## Mean nearest-neighbour distance, maximum zone-centre phonon frequency without LO shift and band gap of crystals that contain boron

The following table gives the mean nearest-neighbour distance, maximum zone-centre phonon frequency without LO shift and band gap of 9 crystals that contain boron. The values are results of vdW-DF-cx calculations carried out in SIESTA 5.4.2. Mean atomic masses were obtained from the formulae rather than computed.

```
crystal            mean atomic mass (u)  mean nearest-neighbour distance (Å)  max. phonon at Γ, no LO shift (cm⁻¹)  band gap (eV)
Cu4BN2Cl (P4/mmm)                 41.06                               1.8810                               1340.93            0.0
BP (wurtzite)                     20.89                               1.9737                                813.91            1.1
BN (R3m)                          12.41                               1.4588                               1386.80            3.9
HfB (rock salt)                   94.65                               2.4048                                468.45            0.0
BN (P-6m2)                        12.41                               1.4587                               1392.22            4.1
BN (P6_3/mmc)                     12.41                               1.4585                               1392.80            3.1
InB3Sb4 (P-43m)                   79.29                               2.4101                                520.80            0.0
CuBSe2 (I-42d)                    58.07                               2.1814                                585.04            1.7
GaBSbN (P-6m2)                    54.08                               2.0420                                892.71            0.0
```

On the whole, the mean nearest-neighbour distance is smaller where the maximum zone-centre phonon frequency without LO shift is higher. The tendency fails for InB3Sb4 relative to HfB: the maximum zone-centre phonon frequency without LO shift is higher for InB3Sb4 (520.80 cm⁻¹, as against 468.45 cm⁻¹), whereas the mean nearest-neighbour distance is larger (2.4101 Å, as against 2.4048 Å). No crystal in the table exceeds InB3Sb4 in mean nearest-neighbour distance (2.4101 Å), and none falls below BN (P6_3/mmc) (1.4585 Å).